## Computed outward shift of the neighbours and defect formation energy across point defects in crystals that contain nitrogen

The table below lists the outward shift of the neighbours and defect formation energy of 14 point defects in crystals that contain nitrogen, all calculated with PBEsol in VASP 6.6.1.

```
crystal     crystal structure                                                                 defect  mean outward shift of neighbours (Å)  defect formation energy (eV)
AlBN2                    P3m1  B vacancy, −1.6% biaxial strain in the (0001) plane, cell of 35 atoms                                  0.27                         6.999
GaAlN2                   P3m1                             Ga vacancy (site 1 of 2), cell of 31 atoms                                  0.18                         7.504
ScInN2                   P3m1                                           In vacancy, cell of 35 atoms                                  0.18                         6.734
Si3Sn3N8                   C2                              N vacancy (site 3 of 4), cell of 27 atoms                                  0.17                         3.044
HfTi3C2N2                Pmmm                     Ti vacancy (next to 2 C and 4 N), cell of 31 atoms                                  0.11                         5.428
Ga2AsN                  P-4m2                                    Ga-on-As antisite, cell of 32 atoms                                  0.08                         1.063
ZrHf6InN8               Fm-3m                                           Hf vacancy, cell of 31 atoms                                  0.07                         2.523
Nb2CN                    Imma                              C vacancy (site 2 of 2), cell of 31 atoms                                  0.03                        -0.016
La2TiMoN4               P-6m2                                    Ti-on-Mo antisite, cell of 32 atoms                                  0.02                        -2.125
TaMoN2                   P3m1                      Mo-on-Ta antisite (site 2 of 2), cell of 32 atoms                                  0.00                         0.791
Al2Ga2InN5                R3m                              N vacancy (site 3 of 5), cell of 29 atoms                                 -0.03                         4.016
KCSN                     Pbcm                                            S vacancy, cell of 31 atoms                                 -0.17                         1.389
Sc2TiAgN4               P-6m2                                    Ti-on-Ag antisite, cell of 32 atoms                                 -0.22                        -7.080
AlGaAsN                  P3m1                             Ga vacancy (4-fold site), cell of 31 atoms                                 -0.37                        -0.066
```

The defect formation energy is highest for the Ga vacancy in GaAlN2, at 7.504 eV, and lowest for the Ti-on-Ag antisite in Sc2TiAgN4, at -7.080 eV. There is a general tendency for the defect formation energy to be higher where the outward shift of the neighbours is larger, with some exceptions.

The trend breaks for the Ga-on-As antisite in Ga2AsN relative to the N vacancy in Al2Ga2InN5, where a larger outward shift of the neighbours (0.08 Å rather than -0.03 Å) comes with a defect formation energy that is lower, namely 1.063 eV rather than 4.016 eV. Splitting the table, the 3 crystals that contain titanium come to a mean defect formation energy of -1.259 eV, and the others to 3.089 eV. The defect energies are for neutral defects, with atoms exchanged with the pure elements.